### Band gap and effective electron mass of crystals of four elements

The table below lists the band gap and effective electron mass of 17 crystals of four elements. All values were calculated with PBEsol using VASP.

| crystal | band gap (eV) | electron mass (mₑ) |
|---|---|---|
| ScInBi2O6 (R-3) | 2.651 | 0.544 |
| ScTaPb2O6 (Imm2) | 2.701 | 0.321 |
| TaNbBi2O8 (P2/c) | 2.744 | 0.483 |
| TiMnNi2O6 (R3) | 0.746 | 2.116 |
| Lu2InSbO6 (R3) | 2.193 | 1.489 |
| Y6AlInN8 (P-42m) | 0.630 | 0.277 |
| NaLiH4N2 (Fdd2) | 2.181 | 0.447 |
| Sc3AlCd2O8 (R-3m) | 2.502 | 0.331 |
| Co4SbAs3S4 (R3) | 0.642 | 3.440 |
| Ga5InAs5P (Cm) | 0.384 | 0.026 |
| Cs2ScCuCl6 (P-3m1) | 1.750 | 1.501 |
| NaYSi2O6 (P4/mmm) | 4.006 | 0.411 |
| ZrHf2SiO8 (I-4m2) | 4.092 | 0.575 |
| SrCaSn2O6 (P4/mmm) | 1.485 | 0.207 |
| Ti4GeSnO12 (C222) | 3.506 | 2.442 |
| K4Li4Te3S (I4mm) | 2.461 | 0.267 |
| GaIn3Cu4O8 (P-3m1) | 0.367 | 0.476 |

The effective electron mass ranges from 0.026 mₑ for Ga5InAs5P to 3.440 mₑ for Co4SbAs3S4. No clear connection between the effective electron mass and the band gap can be seen among the crystals listed. The effective electron mass is almost the same for TaNbBi2O8 and GaIn3Cu4O8, at 0.483 mₑ and 0.476 mₑ. Their band gaps, 2.744 eV and 0.367 eV, differ clearly.